## Data on crystals that contain phosphorus: density, volume per atom and band gap

Calculations with revPBE in GPAW 26.7.0 gave the density, volume per atom and band gap listed here for 13 crystals that contain phosphorus.

```
crystal       structure  density (g/cm³)  volume per atom (Å³)  band gap (eV)
InBP2              P3m1             4.17                18.685            0.0
Sc2PBr3          P4/mmm             3.79                26.358            0.0
NbP             WC type             6.36                16.169            0.0
LiMgP      half-Heusler             1.86                18.526            1.6
Al2InP3            P3m1             3.15                22.987            1.5
GaIn2AsP2            Cm             4.64                26.038            0.2
Al2AsP             R-3m             3.74                17.734            0.0
Al4As3P            Pmm2             3.25                23.246            1.4
AlBPN              P3m1             2.91                11.823            1.3
Ga8As3P5             Pm             4.29                22.663            0.8
LiZnP      half-Heusler             3.50                16.321            1.4
InP         zinc blende             4.50                26.892            0.4
Ga2AsP              R3m             4.42                23.027            0.6
```

The band gap and the density tend to move in opposite directions: a larger band gap usually goes with a lower density. The tendency does not hold for Ga2AsP and Al2AsP. Although the band gap of Ga2AsP, 0.6 eV, is larger than that of Al2AsP, 0.0 eV, its density of 4.42 g/cm³ is higher than the 3.74 g/cm³ of Al2AsP.